## Computed formation energy, density, minimum direct gap and volume per atom across crystals that contain aluminium

The table lists formation energy, density, minimum direct gap and volume per atom for 17 crystals that contain aluminium, all calculated with PBEsol in VASP 6.6.1.

| crystal | formation energy (eV/atom) | density (g/cm³) | minimum direct gap (eV) | volume per atom (Å³) |
|---|---|---|---|---|
| Al2BN3 (P6_3mc) | -1.1687 | 3.3 | 4.5 | 9.0 |
| Al2B2PN3 (Pm) | -0.8771 | 3.2 | 1.5 | 9.7 |
| Al2Ga5BiO12 (R3) | -2.0884 | 6.6 | 2.6 | 10.1 |
| LaScAl2O6 (R32) | -3.3302 | 5.4 | 3.8 | 10.2 |
| AlGa5N6 (P3m1) | -0.7722 | 5.7 | 2.1 | 11.2 |
| YSc2AlN4 (C2) | -1.7146 | 4.8 | 0.3 | 11.4 |
| TaAlSn2O6 (P4/mmm) | -2.2379 | 7.5 | 1.1 | 12.0 |
| NbAlO4 (P-1) | -2.8350 | 4.2 | 2.9 | 12.0 |
| YAl3N4 (Pm) | -1.4000 | 3.9 | 3.0 | 12.1 |
| KNa2AlF6 (Fm-3m) | -3.0062 | 2.5 | 5.3 | 15.1 |
| AlIn2B2P5 (Cm) | -0.1482 | 4.0 | 0.2 | 17.9 |
| Al4As3P (Pm) | -0.4615 | 3.4 | 1.6 | 22.3 |
| Al4GaAs5 (Cm) | -0.4091 | 4.0 | 1.6 | 22.9 |
| Al2GeSe (I-42d) | -0.3155 | 3.6 | 1.3 | 23.6 |
| Al5SbAs4 (I-4m2) | -0.3491 | 3.8 | 1.1 | 24.1 |
| Al4Sb3P (Pmm2) | -0.1900 | 3.9 | 0.6 | 26.8 |
| AlGa2Sb3 (Cm) | -0.1145 | 5.1 | 0.2 | 28.8 |

Range of volume per atom: from 9.0 Å³ for Al2BN3 up to 28.8 Å³ for AlGa2Sb3. On the whole, crystals with a higher formation energy also have a larger volume per atom, though not without exception. The trend fails for Al2B2PN3 and KNa2AlF6. Although the formation energy of Al2B2PN3 is higher (-0.8771 eV/atom, against -3.0062 eV/atom), its volume per atom is smaller, at 9.7 Å³ against 15.1 Å³.